Using the unnamed code with r2SCAN+rVV10, we calculated the maximum atomic spin moment and maximum gap near the Fermi level of 11 point defects in crystals that contain oxygen. The table summarizes the values. The crystal structures had been relaxed with HSE06 before these calculations were run.

| crystal | crystal structure | defect | max. spin moment of an atom (μB) | max. gap near the Fermi level (eV) |
|---|---|---|---|---|
| LiRuBi2O6 | P2_1/c | Sn-doped, cell of 40 atoms | 1.621 | 0.353 |
| LiLa2FeO6 | R-3 | 16.7% S | 2.577 | 0.634 |
| TiO2 | I4_1/amd | As-doped, cell of 30 atoms | 0.402 | 0.937 |
| CaGe2O5 | Pbam | P-doped, cell of 32 atoms | 0.424 | 1.077 |
| AuPO4 | C2/c | Sn-doped, cell of 36 atoms | 0.496 | 1.144 |
| Nb2O5 | C2/c | Fe-doped, cell of 28 atoms | 1.972 | 1.431 |
| BaAl2O4 | P6_322 | 8.33% Pb | 0.191 | 2.313 |
| Sr2GeO4 | Ama2 | Y-doped, cell of 28 atoms | 0.186 | 2.345 |
| BaNi2As2O8 | R-3 | Ge-doped, cell of 52 atoms | 1.682 | 2.448 |
| La2MgHfO6 | P2_1/c | N-doped, cell of 40 atoms | 0.692 | 3.084 |
| SrAl4O7 | C2/c | Cd-doped, cell of 48 atoms | 0.543 | 3.180 |

At the upper end of the maximum atomic spin moment values is LiLa2FeO6 with 16.7% S, with 2.577 μB. At the lower end is Y-doped Sr2GeO4, with 0.186 μB. In this table, the maximum gap near the Fermi level and the maximum atomic spin moment show no clear relation to each other.